# Computed values: elastic constant C33 and density of states near the Fermi level of crystals of space group P-3m1 that contain phosphorus

VASP was used with PBEsol to calculate the elastic constant C33 and density of states near the Fermi level of 6 crystals of space group P-3m1 that contain phosphorus. The table gives the results.

```
crystal    C33 (GPa)  DOS within 0.2 eV of the Fermi level (states/eV per atom)
Hf2PC         317.89                                                        0.5
Zr2PC         277.11                                                        0.6
GaIn2P3       123.89                                                        0.5
AlIn2SbP2     109.89                                                        0.4
Cd3P2         101.77                                                        0.2
SnP            74.85                                                        0.2
```

Crystals with a higher elastic constant C33 mostly have a higher density of states near the Fermi level as well. Hf2PC is an exception. Its elastic constant C33 is higher than that of Zr2PC, 317.89 GPa against 277.11 GPa. Yet its density of states near the Fermi level is lower, 0.5 states/eV per atom against 0.6 states/eV per atom.